# Calculated volume per atom and effective hole mass of crystals of space group P-6m2

For 8 crystals of space group P-6m2, the volume per atom and effective hole mass are given in the following table. The values were obtained from calculations with r2SCAN in VASP.

| crystal | volume per atom (Å³) | hole mass (mₑ) |
|---|---|---|
| Sr3Te2Se | 35.7 | 0.6 |
| Pb6SeS5 | 32.9 | 0.3 |
| KPb2PCl2 | 29.0 | 0.6 |
| BaLiAs | 27.4 | 0.2 |
| Ca3SeS2 | 24.4 | 0.7 |
| BeIn2P2S | 22.8 | 0.4 |
| La2ScAlO6 | 14.3 | 2.3 |
| Sc5GaN6 | 13.1 | 0.3 |

The volume per atom ranges from 13.1 Å³ for Sc5GaN6 to 35.7 Å³ for Sr3Te2Se. If the effective hole mass and the volume per atom of the crystals are compared, no clear pattern is found.